Calculated density and volume per atom of crystals that contain oxygen

For 13 crystals that contain oxygen, the density and volume per atom were calculated with PET-OMat-S, using UPET, and are given below. The mean atomic mass in the table was not a result of the calculations but followed from the formula.

\begin{tabular}{lrrrr}
\hline
crystal & structure & mean atomic mass (u) & density (g/cm³) & volume per atom (Å³) \\
\hline
CO2 & C222\_1 & 14.7 & 2.99 & 8.147 \\
TiNbMn2O8 & Cmmm & 31.6 & 4.76 & 11.012 \\
ZnO2 & Pa-3 & 32.5 & 5.31 & 10.142 \\
Mg3Zn5O8 & Pm & 33.0 & 4.44 & 12.336 \\
WSi2GeO8 & Pmmm & 36.7 & 6.32 & 9.650 \\
Ba3Ti3O8 & C2/m & 48.8 & 5.64 & 14.381 \\
HfMoO5 & I4mm & 50.6 & 4.34 & 19.373 \\
KScHf2O6 & P4/mmm & 53.7 & 6.63 & 13.446 \\
WSnO5 & Pmc2\_1 & 54.6 & 5.19 & 17.495 \\
YbTiWO6 & P4mm & 55.6 & 7.05 & 13.102 \\
ZrHf3O8 & I-42m & 62.9 & 9.22 & 11.324 \\
LaTa2AgO7 & I-4m2 & 65.5 & 7.20 & 15.108 \\
PbZrO3 & Cmcm & 69.3 & 7.97 & 14.442 \\
\hline
\end{tabular}

No crystal in the table had a volume per atom above that of HfMoO5, which was 19.373 Å³, or below that of CO2, which was 8.147 Å³. In most cases, a larger volume per atom went with a higher mean atomic mass. One counterexample was Ba3Ti3O8, whose volume per atom of 14.381 Å³ was larger than that of ZrHf3O8, at 11.324 Å³. Its mean atomic mass, 48.8 u, was nevertheless lower than the 62.9 u found for ZrHf3O8.

Not all of the crystals here are known to be makeable. Calculations of this kind did not decide this, and some exist only on paper.